Formation energy and maximum atomic spin moment for crystals that contain platinum

The table gives formation energy and maximum atomic spin moment for 6 crystals that contain platinum, calculated with PBE in GPAW. Mean atomic mass is not a calculated result. It follows from the formula.

| crystal | structure | mean atomic mass (u) | formation energy (eV/atom) | max. spin moment of an atom (μB) |
|---|---|---|---|---|
| FePtB | Cm | 87.25 | -0.091 | 2.407 |
| Co2NiCu4Pt | P4mm | 78.23 | 0.038 | 1.723 |
| Fe6PtGe | P4/mmm | 75.35 | -0.081 | 2.614 |
| Fe3Co2Pt | Imma | 80.08 | -0.059 | 2.817 |
| Fe3Ni2AgPt6 | C2/m | 130.27 | -0.124 | 3.173 |
| MnFeCo2Ni2Pt2 | Pmmm | 92.02 | -0.140 | 3.251 |

The maximum atomic spin moment ranges from 1.723 μB for Co2NiCu4Pt to 3.251 μB for MnFeCo2Ni2Pt2. A higher formation energy tends to go with a smaller maximum atomic spin moment, though not in every case. Fe3Co2Pt goes against this. Its formation energy is higher than that of FePtB (-0.059 eV/atom against -0.091 eV/atom), yet its maximum atomic spin moment is larger (2.817 μB against 2.407 μB).